## Calculated Young's modulus, transverse speed of sound, minimum optical phonon frequency and Poisson's ratio for crystals that contain phosphorus

Below are 16 crystals that contain phosphorus with their Young's modulus, transverse speed of sound, minimum optical phonon frequency and Poisson's ratio. All values were calculated in UPET 0.3.1 at the PET-OMat-S level.

```
crystal            Young's modulus (GPa)  transverse speed of sound (km/s)  min. optical phonon at Γ (cm⁻¹)  Poisson's ratio
AlBPN (P3m1)                      252.09                             5.898                              170             0.23
Ga3As2P (Imm2)                    101.44                             2.944                               75             0.23
TaWMo2P4 (Pmm2)                   333.20                             3.770                               73             0.24
NaScZn4P4 (P2/m)                  108.32                             3.247                               77             0.24
AlGa6As4P3 (R3m)                  104.08                             3.082                               36             0.24
AlGa2P2N (Imm2)                   150.46                             3.931                               94             0.24
Sr2ZnAsP (Cmc2_1)                  66.54                             2.490                               69             0.25
Na3P (P6_3/mmc)                    35.85                             2.858                               84             0.25
Ga2InAsP2 (Imm2)                   94.50                             2.863                               64             0.25
AlGaBiP (Pmm2)                     77.20                             2.420                               63             0.26
La5As4P (Immm)                     92.94                             2.521                               61             0.26
TaReMoP3 (Amm2)                   301.55                             3.398                               74             0.26
CdGePN (P3m1)                      93.51                             2.666                               74             0.29
Y2MgP2Br2 (R3m)                    33.35                             1.901                               44             0.34
GaB2PN2 (P3m1)                    145.72                             3.559                              109             0.37
Mn3Pd3AsP2 (P-6)                   69.82                             1.804                               54             0.38
```

AlBPN has the highest minimum optical phonon frequency, at 170 cm⁻¹. AlGa6As4P3 has the lowest, at 36 cm⁻¹. Where the transverse speed of sound is higher, the minimum optical phonon frequency tends to be higher as well. Against the trend, AlGa6As4P3 has a minimum optical phonon frequency of 36 cm⁻¹, lower than the 69 cm⁻¹ of Sr2ZnAsP, even though its transverse speed of sound of 3.082 km/s is higher than the 2.490 km/s of Sr2ZnAsP. Mean minimum optical phonon frequency: 112 cm⁻¹ for the 4 crystals that contain nitrogen, 64 cm⁻¹ for the rest.